## Crystals that contain indium: mean nearest-neighbour distance and formation energy

Calculated mean nearest-neighbour distance and formation energy for 9 crystals that contain indium are given in the table. The calculations used WC as implemented in SIESTA.

| crystal | structure | mean nearest-neighbour distance (Å) | formation energy (eV/atom) |
|---|---|---|---|
| In2PTe | Ama2 | 2.7618 | −0.01 |
| InAg3 | Cu3Au type | 2.9519 | −0.04 |
| InP3 | R-3m | 2.3372 | −0.11 |
| AlGa4InAs5P | Cm | 2.4528 | −0.33 |
| YInPt | P-62m | 2.8596 | −1.02 |
| ScInN2 | R-3m | 2.2688 | −1.13 |
| GaIn2Cu3O6 | C2/m | 1.9122 | −1.19 |
| InAsO4 | I4_1/a | 1.8265 | −1.30 |
| ScInSiGeO7 | P1 | 1.7706 | −2.49 |

The mean nearest-neighbour distance and the formation energy broadly rise together. Crystals with a larger mean nearest-neighbour distance mostly also have a higher formation energy. This does not hold for YInPt and InP3. Although the mean nearest-neighbour distance of YInPt is larger (2.8596 Å compared with 2.3372 Å), its formation energy is lower (−1.02 eV/atom compared with −0.11 eV/atom). ScInSiGeO7 shows the lowest formation energy (−2.49 eV/atom), and In2PTe the highest (−0.01 eV/atom). The 3 crystals that contain oxygen have a mean formation energy of −1.66 eV/atom, against −0.44 eV/atom for the others.

Calculations of this kind do not establish whether all of these crystals can actually be made, and some of them exist only on paper.